## Films that contain germanium: electron affinity, band gap and ionisation energy

The following table gathers the electron affinity, band gap and ionisation energy of 18 films that contain germanium. All values come from calculations with LDA, carried out in GPAW.

| crystal | crystal structure | film | electron affinity (eV) | band gap (eV) | ionisation energy (eV) |
|---|---|---|---|---|---|
| MgGeO3(11-20) | R-3 | 7.4 Å | 4.63 | 2.7 | 7.34 |
| GeS2(0001) | P3_221 | 9.2 Å | 5.44 | 1.3 | 6.77 |
| SiGeSnN4(010) | P2_1/m | 6.2 Å | 5.47 | 0.7 | 6.16 |
| Ge2SiN4(010) | P2_1/m | 7.5 Å | 5.18 | 1.0 | 6.13 |
| GeSe2(010) | Fdd2 | 9.7 Å | 4.69 | 1.3 | 5.98 |
| Zn2Ge2As3P(110) | – | 8 Å, P at the surface | 4.85 | 0.4 | 5.23 |
| Si4Ge3C(010) | Cm | 3.7 Å | 4.50 | 0.7 | 5.22 |
| Si2Ge3C(100) | Imm2 | 3.6 Å | 4.39 | 0.8 | 5.20 |
| Ga2GeTe(11-20) | R3m | 4.2 Å | 4.13 | 1.1 | 5.20 |
| MgGeN2(100) | Pna2_1 | 13.7 Å | 3.62 | 1.5 | 5.11 |
| Si3Ge(100) | C2/m | 6.3 Å, H-capped | 3.67 | 1.3 | 4.94 |
| GeSn(10-10) | wurtzite | 3.7 Å, H-capped | 3.66 | 1.3 | 4.94 |
| Ge3C(11-20) | P3m1 | 8.9 Å | 4.61 | 0.2 | 4.83 |
| GeSnS2(010) | Cm | 7.7 Å | 4.09 | 0.7 | 4.81 |
| Ge5Te4S(010) | Cm | 4.1 Å | 4.25 | 0.5 | 4.72 |
| SiGe(110) | zinc blende | 7.8 Å, H-capped | 3.55 | 1.1 | 4.68 |
| SiGe4(100) | C2/m | 11.4 Å, H-capped | 3.74 | 0.9 | 4.67 |
| Sc2GeTe3Se(010) | Imm2 | 8.6 Å | 4.42 | 0.2 | 4.62 |

The electron affinity is largest for SiGeSnN4(010), where it reaches 5.47 eV, and smallest for SiGe(110), where it comes to 3.55 eV. On the whole, crystals with a larger electron affinity also tend to have a higher ionisation energy, although the trend is not without exceptions. Sc2GeTe3Se(010) is one case that doesn't fit. Its electron affinity of 4.42 eV is larger than the 3.62 eV of MgGeN2(100). Its ionisation energy of 4.62 eV is lower than the 5.11 eV of MgGeN2(100). Although the electron affinity of MgGeO3(11-20), 4.63 eV, is close to that of Ge3C(11-20), 4.61 eV, the ionisation energy of the two is clearly different: 7.34 eV against 4.83 eV.